# Results for niobium-doped crystals that contain sulfur: distance to the site's neighbours and change in volume per atom

We report the distance to the site's neighbours and change in volume per atom of 10 niobium-doped crystals that contain sulfur. All values were computed with PBE+D3(BJ) in VASP.

```json
[
  {"crystal": "Hf2Te2SeS", "crystal structure": "P3m1", "defect": "Nb-doped, cell of 36 atoms", "mean distance to neighbours (Å)": 2.819, "change in volume (%)": -1.171},
  {"crystal": "PtSnSe2S2", "crystal structure": "P3m1", "defect": "Nb-doped, cell of 24 atoms", "mean distance to neighbours (Å)": 2.545, "change in volume (%)": -1.191},
  {"crystal": "TaWSe2S2", "crystal structure": "P3m1", "defect": "Nb-doped, cell of 24 atoms", "mean distance to neighbours (Å)": 2.518, "change in volume (%)": -0.127},
  {"crystal": "SnSeS", "crystal structure": "P3m1", "defect": "Nb-doped, cell of 24 atoms", "mean distance to neighbours (Å)": 2.510, "change in volume (%)": -0.951},
  {"crystal": "Mo2Se3S", "crystal structure": "P-3m1", "defect": "Nb-doped, cell of 36 atoms", "mean distance to neighbours (Å)": 2.506, "change in volume (%)": 0.508},
  {"crystal": "ZrHf3SeS7", "crystal structure": "Cm", "defect": "Nb-doped, cell of 24 atoms", "mean distance to neighbours (Å)": 2.500, "change in volume (%)": -1.954},
  {"crystal": "HfSnS4", "crystal structure": "P2/m", "defect": "Nb-doped, +1.5% biaxial strain in the (100) plane, cell of 24 atoms", "mean distance to neighbours (Å)": 2.487, "change in volume (%)": -0.379},
  {"crystal": "ZrS2", "crystal structure": "CdI2 type", "defect": "Nb-doped, cell of 27 atoms", "mean distance to neighbours (Å)": 2.482, "change in volume (%)": -2.270},
  {"crystal": "TaMoSe2S2", "crystal structure": "P-6m2", "defect": "Nb-doped, cell of 24 atoms", "mean distance to neighbours (Å)": 2.467, "change in volume (%)": -0.129},
  {"crystal": "HfW3S8", "crystal structure": "P-6m2", "defect": "Nb-doped, cell of 36 atoms", "mean distance to neighbours (Å)": 2.460, "change in volume (%)": 0.497}
]
```

The distance to the site's neighbours reaches its maximum of 2.819 Å for Nb-doped Hf2Te2SeS. Its minimum, 2.460 Å, belongs to Nb-doped HfW3S8. Knowing the distance to the site's neighbours of a crystal here does not indicate its change in volume per atom in any clear way. Nb-doped SnSeS and Nb-doped Mo2Se3S have nearly the same distance to the site's neighbours, at 2.510 Å and 2.506 Å. Their changes in volume per atom differ clearly, at -0.951 % and 0.508 %.